The substitution energy and density of states near the Fermi level of 10 point defects in crystals that contain carbon were computed with PBEsol. VASP 6.6.1 was used for all runs, and the table shows the results.

| crystal | crystal structure | defect | substitution energy (eV) | DOS within 0.4 eV of the Fermi level (states/eV per atom) |
|---|---|---|---|---|
| Zr2Hf2CN3 | P3m1 | Bi-doped, cell of 32 atoms | 6.9 | 0.3 |
| Zr2HfCN2 | P3m1 | Pb-doped, cell of 24 atoms | 6.7 | 0.2 |
| TaNbCN | R-3m | Bi-doped, cell of 32 atoms | 6.7 | 0.3 |
| Ti4NbAl2C3 | R3m | P-doped, cell of 40 atoms | 1.5 | 0.4 |
| NbSiC2 | P3m1 | In-doped, cell of 36 atoms | 1.4 | 0.4 |
| TiMo3CN3 | P3m1 | P-doped, cell of 32 atoms | 1.0 | 0.4 |
| Ga2CO | R3m | F-doped, cell of 28 atoms | 0.9 | 0.1 |
| Zr3VC4 | Pm-3m | Mo-doped, cell of 32 atoms | 0.1 | 0.4 |
| Zr2CN | P4/mmm | Hf-doped, cell of 32 atoms | -0.1 | 0.2 |
| Hf3TiC4 | Cmmm | Zr-doped, cell of 32 atoms | -0.2 | 0.2 |

At the top of the range in substitution energy is Bi-doped Zr2Hf2CN3, with 6.9 eV. At the bottom is Zr-doped Hf3TiC4, with -0.2 eV. The substitution energy does not follow the density of states near the Fermi level in any clear way here. The 5 crystals that contain nitrogen have a mean substitution energy of 4.2 eV. The others have a mean of 0.7 eV. The defect energies are for neutral defects. Atoms are exchanged with the pure elements.